For 7 crystals of the CsCl type, the lattice parameter a, shear modulus and Fermi velocity were obtained from optB88-vdW calculations carried out in VASP, and the results are compiled below.

```
crystal	a (Å)	shear modulus (GPa)	mean Fermi velocity (×10⁵ m/s)
MgAg	3.31	28.30	12.900
AlCo	2.84	106.74	2.938
AlRh	3.00	86.63	4.819
ScAl	3.37	38.29	4.370
TaMo	3.23	82.64	7.954
ScCu	3.24	39.37	4.798
ScCd	3.52	33.42	3.155
```

As a general tendency, crystals whose shear modulus is higher have a smaller lattice parameter a. An exception is provided by ScAl and MgAg: ScAl has the higher shear modulus (38.29 GPa against 28.30 GPa), yet its lattice parameter a is larger (3.37 Å against 3.31 Å). The highest shear modulus is found for AlCo (106.74 GPa), the lowest for MgAg (28.30 GPa). The 3 crystals that contain scandium show a mean shear modulus of 37.03 GPa, compared with 76.08 GPa for the remaining ones.